# Crystals of space group R3: elastic constant C13, elastic constant C11 and minimum optical phonon frequency

For 7 crystals of space group R3, the elastic constant C13, elastic constant C11 and minimum optical phonon frequency were calculated with PET-OMat-S using UPET 0.3.1. The results are collected in the following table.

| crystal | C13 (GPa) | C11 (GPa) | min. optical phonon at Γ (cm⁻¹) |
|---|---|---|---|
| Co3Ni3RuGe | 161 | 210.4 | 57.11 |
| Ti3FeSi4 | 95 | 209.9 | 138.46 |
| TiMn2MoO6 | 95 | 240.0 | 143.68 |
| Mn3CrGe4 | 66 | 230.0 | 127.92 |
| Sc2AlFeO6 | 101 | 325.9 | 196.25 |
| FeCu3Si4 | 111 | 133.4 | 87.49 |
| Ti2RuBiO6 | 123 | 236.5 | 65.95 |

In general, the minimum optical phonon frequency is lower where the elastic constant C13 is higher. Against this tendency, Sc2AlFeO6 has a higher elastic constant C13 than Mn3CrGe4 (101 GPa and 66 GPa) but a higher minimum optical phonon frequency (196.25 cm⁻¹ and 127.92 cm⁻¹).